This table gives the defect formation energy, maximum shift of a host atom and outward shift of the neighbours of 8 point defects in crystals that contain antimony. Every value was computed with r2SCAN using VASP 6.6.1.

```
crystal       crystal structure                                                              defect  defect formation energy (eV)  max. shift of a host atom (Å)  mean outward shift of neighbours (Å)
AlGaIn2Sb4                P-4m2                                 Al-on-Ga antisite, cell of 32 atoms                          -0.1                           0.01                                 0.007
LuNiSb             half-Heusler                                        Ni vacancy, cell of 23 atoms                           0.7                           0.13                                -0.034
Cu3SbS4                   I-42m                          Cu vacancy (site 1 of 2), cell of 31 atoms                           0.7                           0.07                                -0.044
BiSbTe2Se                     –  Se-on-Sb antisite (next to 1 Se and 5 Te), sheet, cell of 20 atoms                           1.1                           0.75                                 0.098
AlGaIn2SbAs3                 Pm                                 In-on-Sb antisite, cell of 32 atoms                           1.3                           0.44                                -0.026
AlGa2Sb2P                  P3m1                                        Al vacancy, cell of 23 atoms                           2.4                           0.30                                -0.259
TaFeSb             half-Heusler                                 Fe-on-Sb antisite, cell of 24 atoms                           3.1                           0.06                                -0.057
IrSb3                      Im-3                                 Ir-on-Sb antisite, cell of 32 atoms                           4.5                           0.27                                -0.135
```

Among all entries, the Se-on-Sb antisite in BiSbTe2Se shows the largest outward shift of the neighbours (0.098 Å) and the Al vacancy in AlGa2Sb2P the smallest (-0.259 Å). Crystals with a higher defect formation energy mostly have a smaller outward shift of the neighbours, though there are exceptions. The In-on-Sb antisite in AlGaIn2SbAs3 and the Cu vacancy in Cu3SbS4 run against this tendency: the In-on-Sb antisite in AlGaIn2SbAs3 has the higher defect formation energy of the two (1.3 eV against 0.7 eV), yet its outward shift of the neighbours is larger (-0.026 Å against -0.044 Å). All defects are neutral. Their energies refer to atoms exchanged with the pure elements.